## Crystals that contain oxygen: calculated volume per atom, band gap and density

Calculated values of volume per atom, band gap and density are given below for 14 crystals that contain oxygen. All were obtained with vdW-DF in SIESTA.

| crystal | structure | volume per atom (Å³) | band gap (eV) | density (g/cm³) |
|---|---|---|---|---|
| SiO2 | Pbcn | 8.09 | 4.967 | 4.109 |
| Hf2N2O | Cmc2_1 | 20.64 | 3.301 | 6.453 |
| MgTiO3 | P4mm | 13.25 | 2.757 | 3.013 |
| Li2TaNbO6 | R-3 | 11.16 | 2.634 | 5.712 |
| TiWO5 | Cc | 11.99 | 2.221 | 6.166 |
| Ti2N2O | Cmc2_1 | 16.97 | 2.052 | 2.735 |
| TiGeO3 | P4mm | 13.94 | 2.017 | 4.016 |
| Ba2SnO4 | I4/mmm | 17.89 | 1.966 | 6.066 |
| Zr2N2O | I4/mmm | 18.47 | 1.629 | 4.073 |
| W3MoO12 | Pmmm | 14.24 | 0.274 | 6.119 |
| TaZnO3 | cubic perovskite | 12.92 | 0.000 | 7.564 |
| CsRbK2Br2N2O16 | C222 | 17.26 | 0.000 | 2.967 |
| Li2Mn3SbO8 | C2/m | 11.70 | 0.000 | 4.343 |
| Ti2NbWO8 | Pm | 11.55 | 0.000 | 5.997 |

No consistent tendency linking the volume per atom to the band gap is observed in the table. Although the volume per atom is almost equal for Ti2N2O and CsRbK2Br2N2O16 (16.97 Å³ against 17.26 Å³), the band gap differs clearly, at 2.052 eV and 0.000 eV. These results do not show that every crystal listed can be made. Some of them exist only on paper.